## Table of change in volume per atom, density of states near the Fermi level, distance to the site's neighbours and maximum atomic spin moment for zinc-doped crystals

Calculations with PBEsol in VASP provided the change in volume per atom, density of states near the Fermi level, distance to the site's neighbours and maximum atomic spin moment of the 8 zinc-doped crystals in the table.

```
crystal,crystal structure,defect,change in volume (%),DOS within 0.4 eV of the Fermi level (states/eV per atom),mean distance to neighbours (Å),max. spin moment of an atom (μB)
MnCoTe,half-Heusler,"Zn-doped, cell of 24 atoms",4.013,0.390,2.654,3.6
KFe2As2,I4/mmm,"Zn-doped, cell of 25 atoms",1.760,0.677,2.462,1.7
Fe3O4,Fd-3m,"Zn-doped, cell of 28 atoms",1.377,0.532,1.941,3.6
Al2CoNi,P2/m,"Zn-doped, cell of 32 atoms",0.944,0.724,2.618,0.5
Mg3MnNi2,Fd-3m,"Zn-doped, cell of 24 atoms",0.659,0.605,2.454,3.0
Co,hcp,"Zn-doped, cell of 36 atoms",0.522,1.007,2.482,1.6
AlFe3,Fm-3m,"Zn-doped, cell of 32 atoms",0.119,0.971,2.445,2.3
AlFe2O4,spinel,"Zn-doped, cell of 28 atoms",-4.750,0.517,1.939,3.7
```

The highest density of states near the Fermi level in the table is found for Zn-doped Co, with 1.007 states/eV per atom. The lowest density of states near the Fermi level is that of Zn-doped MnCoTe, with 0.390 states/eV per atom. For most pairs of crystals in the table, the one with the higher density of states near the Fermi level has the smaller maximum atomic spin moment. One deviation concerns Zn-doped Co and Zn-doped Al2CoNi: with 1.007 states/eV per atom against 0.724 states/eV per atom, Zn-doped Co has the higher density of states near the Fermi level, yet its maximum atomic spin moment, 1.6 μB, is larger than the 0.5 μB of Zn-doped Al2CoNi.